**A table of calculated net spin moment per atom and density of states near the Fermi level for crystals of space group P4/nmm**

Calculations with LDA in FLEUR gave the net spin moment per atom and density of states near the Fermi level for 8 crystals of space group P4/nmm, which are tabulated below. Prior to these calculations, the structures were relaxed with PBEsol. The mean atomic mass in the table was obtained directly from the formula and not from the calculations.

```
crystal  mean atomic mass (u)  net moment per atom (μB)  DOS within 0.2 eV of the Fermi level (states/eV per atom)
SmRuSi                   93.2                     1.990                                                        4.5
RbMnBi                  116.5                     1.421                                                        0.8
RbMnSb                   87.4                     1.318                                                        0.8
CaMnBi2                 128.2                     0.840                                                        0.7
MnAlPb                   96.4                     0.654                                                        0.7
MnAlSn                   66.9                     0.565                                                        0.7
AlCo                     43.0                     0.402                                                        1.1
LaMnPS                   64.2                     0.377                                                        0.7
```

In general, a larger net spin moment per atom went together with a higher mean atomic mass, although not in every case. The comparison of SmRuSi with CaMnBi2 ran counter to this: a net spin moment per atom of 1.990 μB against 0.840 μB came with a mean atomic mass of 93.2 u against 128.2 u, so the mean atomic mass of SmRuSi was lower. RbMnSb and MnAlPb formed a further exception: the net spin moment per atom of RbMnSb was larger (1.318 μB against 0.654 μB), whereas its mean atomic mass was lower (87.4 u against 96.4 u). For the 3 crystals that contain aluminium, the mean net spin moment per atom came to 0.540 μB. For the remaining crystals it came to 1.189 μB.